Calculated values of minimum optical phonon frequency, volume per atom, Young's modulus and maximum zone-centre phonon frequency without LO shift for 11 crystals of space group Cm follow. Method: PET-OMat-S. Program: UPET.

```
crystal      min. optical phonon at Γ (cm⁻¹)  volume per atom (Å³)  Young's modulus (GPa)  max. phonon at Γ, no LO shift (cm⁻¹)
Mg6Te5S                                   39                  32.3                   34.2                                313.85
NbAsI                                     41                  27.4                   40.7                                273.89
Ge3Sn2Te4Se                               37                  29.6                   41.4                                174.83
CdCu4O5                                   60                  12.3                   44.5                                451.41
Ge6Te5Se                                  34                  27.7                   46.7                                184.89
Fe3Ni3Se4                                 66                  16.6                   66.4                                254.31
Al3Ga2As3P2                               83                  22.5                  104.8                                410.39
Ni2SiGe                                   93                  12.9                  147.8                                373.94
NbVAs4                                   131                  17.4                  194.2                                286.64
ZrTa2Co8Ir                                89                  12.7                  287.2                                265.77
CoIr2Ru                                  101                  13.5                  327.4                                239.31
```

The Young's modulus ranges from 34.2 GPa for Mg6Te5S to 327.4 GPa for CoIr2Ru. Crystals with a higher Young's modulus mostly have a higher minimum optical phonon frequency.

Ge6Te5Se is an exception: its Young's modulus is higher than that of NbAsI (46.7 GPa against 40.7 GPa), yet its minimum optical phonon frequency is lower (34 cm⁻¹ against 41 cm⁻¹). The Young's modulus averages 40.8 GPa among the 3 crystals that contain tellurium and 151.6 GPa among the others.